For 8 crystals that contain silver I calculated the electronic permittivity and formation energy with r2SCAN+D3(BJ)-ATM, using the unnamed plane-wave code. The results are in the table below.

```json
[
  {"crystal": "LiTa2AgO6", "structure": "R3", "electronic relative permittivity": 5.19, "formation energy (eV/atom)": -2.5781},
  {"crystal": "LaAgO2", "structure": "P6_3/mmc", "electronic relative permittivity": 4.49, "formation energy (eV/atom)": -2.3730},
  {"crystal": "TaAgO3", "structure": "R-3c", "electronic relative permittivity": 5.94, "formation energy (eV/atom)": -2.2424},
  {"crystal": "AlAgS2", "structure": "I-42d", "electronic relative permittivity": 5.29, "formation energy (eV/atom)": -0.9615},
  {"crystal": "AgGaS2", "structure": "I-42d", "electronic relative permittivity": 6.25, "formation energy (eV/atom)": -0.6864},
  {"crystal": "TaCuAg2Te4", "structure": "P-42m", "electronic relative permittivity": 7.30, "formation energy (eV/atom)": -0.2594},
  {"crystal": "AgPN2", "structure": "I-42d", "electronic relative permittivity": 5.51, "formation energy (eV/atom)": -0.2052},
  {"crystal": "Ag2AsPN4", "structure": "I-4", "electronic relative permittivity": 5.98, "formation energy (eV/atom)": 0.1422}
]
```

Formation energy ranges from -2.5781 eV/atom for LiTa2AgO6 up to 0.1422 eV/atom for Ag2AsPN4. On the whole, formation energy rises with electronic permittivity in this table, with some exceptions. AgGaS2 does not fit the trend. Compared with AgPN2, its electronic permittivity is higher (6.25 against 5.51), while its formation energy is lower (-0.6864 eV/atom against -0.2052 eV/atom). Of the entries, 3 contain oxygen. Their mean formation energy is -2.3978 eV/atom, while the other crystals come to -0.3941 eV/atom.

Not every crystal here is known to be makeable. Calculations like these don't answer that question, and some of the crystals exist only on paper.